The table lists 7 crystals of space group P-6m2 that contain magnesium with their longitudinal speed of sound, Poisson's ratio, Young's modulus and band gap. All values were calculated with PBEsol in VASP 6.6.1.

| crystal | longitudinal speed of sound (km/s) | Poisson's ratio | Young's modulus (GPa) | band gap (eV) |
|---|---|---|---|---|
| MgCuSe2 | 4.2 | 0.40 | 39.7 | 0.000 |
| YMg | 4.1 | 0.32 | 40.2 | 0.000 |
| MgZnSe2 | 4.2 | 0.36 | 47.6 | 0.000 |
| Mg2PCl | 5.9 | 0.34 | 49.4 | 1.151 |
| MgPbSeS | 4.0 | 0.31 | 69.2 | 0.670 |
| MgTiIn2N4 | 6.2 | 0.35 | 136.6 | 0.434 |
| MgZnO2 | 6.9 | 0.34 | 139.0 | 1.161 |

Mg2PCl and MgZnO2 agree closely in band gap, with 1.151 eV and 1.161 eV. They differ clearly in Young's modulus, with 49.4 GPa and 139.0 GPa. As a rule, a larger band gap comes with a higher Young's modulus. The trend is clear but not strict. Against the trend, the Young's modulus of Mg2PCl is lower than that of MgTiIn2N4, at 49.4 GPa against 136.6 GPa. This holds although the band gap of Mg2PCl is larger, at 1.151 eV against 0.434 eV.